# Calculated band gaps of crystals of space group Imm2

Using VASP 6.6.1 with PBEsol, we computed the band gaps for a set of 10 crystals of space group Imm2, listed in the table that follows. The mean atomic mass listed for each crystal is fixed by its formula and is not an outcome of the calculations.

```
crystal  mean atomic mass (u)  band gap (eV)
NaH                        12            3.8
BP                         21            0.7
MgS                        28            3.3
MgSe                       52            2.5
GaAs                       72            0.4
LuAg3P2                    93            0.0
Sr2Sb3P                    95            0.0
TaTe                      154            0.0
HgSb                      161            0.0
Ir                        192            0.0
```

On the whole, the mean atomic mass and the band gap run against each other: where the mean atomic mass is higher, the band gap tends to be smaller. An exception to this trend shows up with MgS and BP. Although MgS has the higher mean atomic mass of the two (28 u against 21 u), its band gap is larger, at 3.3 eV against 0.7 eV.

With PBEsol, calculated band gaps tend to come out smaller than measured values.